Results for crystals that contain oxygen: formation energy, effective electron mass and density

The following table holds calculated formation energy, effective electron mass and density for 15 crystals that contain oxygen. The calculations used SCAN and were run in VASP.

| crystal | formation energy (eV/atom) | electron mass (mₑ) | density (g/cm³) |
|---|---|---|---|
| LuYTa2O8 (P2) | -3.5844 | 1.829 | 8.71 |
| ZrPbBi2O6 (Pmm2) | -1.7865 | 0.576 | 7.83 |
| SrTaNO2 (P4mm) | -2.6596 | 0.512 | 7.74 |
| In2O3 (Pbcn) | -1.8327 | 0.170 | 7.48 |
| LuYO3 (R-3c) | -3.7544 | 0.481 | 7.45 |
| Sr2TaBiO6 (C2/m) | -2.7768 | 0.476 | 7.45 |
| In6TeO12 (R-3) | -1.7530 | 0.202 | 7.16 |
| SiSn3O8 (Immm) | -2.0554 | 0.247 | 6.47 |
| BaSrZrSnO6 (I-4) | -3.1060 | 0.507 | 6.28 |
| Sr2ZrSnO6 (I4/m) | -3.1102 | 0.530 | 5.88 |
| La2YScO6 (P3m1) | -3.7607 | 1.296 | 5.88 |
| MgCd3O4 (Amm2) | -1.5769 | 0.174 | 5.61 |
| LaScO3 (P3m1) | -3.7033 | 1.026 | 5.58 |
| LuScAl2O6 (P2_1/c) | -3.4386 | 0.517 | 5.57 |
| BaHfN2O8 (P-3m1) | -1.4435 | 0.732 | 4.93 |

Of the crystals in the table, LuYTa2O8 has the highest density, 8.71 g/cm³, and BaHfN2O8 the lowest density, 4.93 g/cm³. No tendency connects the density with the effective electron mass among these crystals.